### Band gaps for a set of crystals of space group P3m1

This table gives calculated values of band gaps for 13 crystals of space group P3m1. The calculations were done with mBJ in VASP 6.6.1. A separate method, PBE, was used to relax the crystal structures before these calculations were run. The mean atomic mass is included for comparison. It follows from the formula rather than from the calculations.

| crystal | mean atomic mass (u) | band gap (eV) |
|---|---|---|
| LiAgF2 | 38.20 | 3.447 |
| ScGaBN3 | 27.92 | 3.286 |
| MgZn5O6 | 37.27 | 2.782 |
| MgSiN2 | 20.10 | 2.328 |
| YAlIn2N4 | 50.19 | 1.730 |
| Zn5CdO6 | 44.61 | 1.663 |
| B2PN | 16.65 | 1.476 |
| Zn2CdHgSe4 | 94.96 | 1.259 |
| MnCdTe2 | 105.64 | 1.041 |
| ZnCdHgTe3 | 126.86 | 0.885 |
| Ga2InAs2P | 72.51 | 0.761 |
| Cd3HgTe2Se2 | 118.87 | 0.730 |
| GaInSb2 | 107.02 | 0.000 |

As a rule, crystals with a higher mean atomic mass have a smaller band gap, though there are exceptions. Compared with B2PN, LiAgF2 has the higher mean atomic mass (38.20 u against 16.65 u), yet its band gap of 3.447 eV is larger than the 1.476 eV of B2PN.